A table of band gap, mean nearest-neighbour distance and surface energy for films with (11-20) faces that contain phosphorus

The table lists the band gap, mean nearest-neighbour distance and surface energy of 7 films with (11-20) faces that contain phosphorus. All values were calculated with PBEsol in VASP.

```
crystal           crystal structure    film  band gap (eV)  mean nearest-neighbour distance (Å)  surface energy (J/m²)
In2SbP(11-20)                   R3m   4.4 Å          1.455                               2.5697                   0.40
Mg2PCl(11-20)                 P-6m2  13.4 Å          1.433                               2.5396                   0.32
CaZn2P2(11-20)                P-3m1   4.0 Å          1.655                               2.4344                   0.82
Al5As3P2(11-20)                 R3m   7.9 Å          1.111                               2.3876                   0.85
ScAlP2(11-20)                  P3m1   6.0 Å          1.076                               2.3771                   0.85
AlGa3InP5(11-20)                R3m   7.8 Å          1.196                               2.3508                   0.80
Al2PN(11-20)                   R-3m   9.4 Å          0.000                               2.0268                   0.41
```

Of all entries, CaZn2P2(11-20) has the largest band gap (1.655 eV) and Al2PN(11-20) the smallest band gap (0.000 eV). On the whole, the mean nearest-neighbour distance and the band gap rise together, though not in every case. The tendency does not hold for In2SbP(11-20) and CaZn2P2(11-20). With 2.5697 Å, In2SbP(11-20) has a larger mean nearest-neighbour distance than CaZn2P2(11-20) (2.4344 Å), while its band gap, 1.455 eV, is smaller than that of CaZn2P2(11-20) (1.655 eV).